Values of maximum zone-centre phonon frequency without LO shift, density and minimum optical phonon frequency are given for 17 crystals of space group P6_3/mmc. They were obtained from PBEsol calculations run in SIESTA.

| crystal | max. phonon at Γ, no LO shift (cm⁻¹) | density (g/cm³) | min. optical phonon at Γ (cm⁻¹) |
|---|---|---|---|
| Re | 178.50 | 21.212 | 86.5 |
| Au | 160.24 | 18.910 | 25.2 |
| MgAu3 | 243.90 | 15.068 | 58.4 |
| Pd | 238.31 | 12.117 | 66.5 |
| Nb2PbC | 656.28 | 10.323 | 49.2 |
| ScAuSn | 243.77 | 9.854 | −61.4 |
| LiTaO2 | 698.00 | 9.662 | 56.9 |
| WAs2 | 336.36 | 9.613 | 45.3 |
| Cu | 268.51 | 9.332 | 80.6 |
| Nb2SnC | 659.20 | 8.385 | 76.2 |
| YCrGe3 | 341.59 | 6.753 | 58.1 |
| PbTe | 113.45 | 6.599 | 24.9 |
| Ti3Ga | 294.30 | 5.596 | 134.9 |
| Sn | 194.15 | 5.580 | 27.8 |
| TiGe | 316.28 | 4.728 | 91.3 |
| K2AgAs | 154.14 | 3.893 | 38.3 |
| Na2MgSn | 251.73 | 2.862 | 49.7 |

No clear relation between maximum zone-centre phonon frequency without LO shift and density appears in this table. For the 3 members that contain gold, the mean density is 14.611 g/cm³. For all other members it is 8.332 g/cm³.

The table reports imaginary phonon frequencies as negative values. A structure with at least one imaginary frequency is not stable in this form.